### Films with (110) faces compared by surface energy, minimum direct gap, mean nearest-neighbour distance and electron affinity

Here we have 16 films with (110) faces, and for each one the surface energy, minimum direct gap, mean nearest-neighbour distance and electron affinity were calculated with LDA, using CP2K.

| crystal | crystal structure | film | surface energy (J/m²) | minimum direct gap (eV) | mean nearest-neighbour distance (Å) | electron affinity (eV) |
|---|---|---|---|---|---|---|
| ZrNiSn(110) | half-Heusler | 4.3 Å | 2.031 | 0.35 | 2.4279 | 4.1 |
| InN(110) | zinc blende | 8.9 Å | 1.632 | 0.51 | 2.1060 | 5.1 |
| GaSb(110) | zinc blende | 13.0 Å | 0.654 | 0.74 | 2.6123 | 4.2 |
| PbS(110) | rock salt | 12.5 Å | 0.504 | 0.84 | 2.7132 | 3.8 |
| CdGeAs2(110) | I-42d | 4.2 Å | 0.587 | 1.02 | 2.3954 | 4.4 |
| AlSb(110) | zinc blende | 8.8 Å | 0.723 | 1.25 | 2.6268 | 4.2 |
| BP(110) | zinc blende | 16.0 Å | 2.412 | 1.36 | 1.9241 | 5.3 |
| GaP(110) | zinc blende | 11.7 Å | 1.011 | 1.65 | 2.3204 | 4.4 |
| GaN(110) | zinc blende | 8.0 Å | 2.156 | 1.65 | 1.8929 | 4.5 |
| Na2Se(110) | antifluorite | 14.5 Å | 0.456 | 1.98 | 2.8489 | 2.9 |
| GaAgSe2(110) | I-42d | 4.2 Å | 0.403 | 2.28 | 2.3854 | 3.9 |
| TiO2(110) | rutile | 6.5 Å | 0.686 | 2.32 | 1.8331 | 5.5 |
| MgZnO2(110) | P4/mmm | 4.3 Å | 1.038 | 2.69 | 2.1015 | 3.6 |
| MgO(110) | zinc blende | 6.4 Å | 1.665 | 2.87 | 1.9049 | 3.0 |
| AlN(110) | zinc blende | 9.3 Å | 2.619 | 3.02 | 1.8266 | 3.0 |
| YPO4(110) | I4_1/amd | 7.3 Å | 1.212 | 4.63 | 1.6589 | 3.0 |

YPO4(110) comes out with the largest minimum direct gap in the table, 4.63 eV, while ZrNiSn(110) has the smallest, 0.35 eV. If you sort by mean nearest-neighbour distance, the minimum direct gaps tend to drop as you go, so a larger mean nearest-neighbour distance mostly goes with a smaller minimum direct gap. The tendency does not hold for every pair. Na2Se(110) has the larger mean nearest-neighbour distance (2.8489 Å against 2.1060 Å for InN(110)), yet its minimum direct gap of 1.98 eV is larger than that of InN(110), at 0.51 eV. For InN(110) and MgZnO2(110) the mean nearest-neighbour distance barely differs (2.1060 Å, 2.1015 Å), whereas the minimum direct gap clearly does (0.51 eV, 2.69 eV). If you split the table, the 4 crystals that contain oxygen come to a mean minimum direct gap of 3.13 eV, and the rest to 1.39 eV.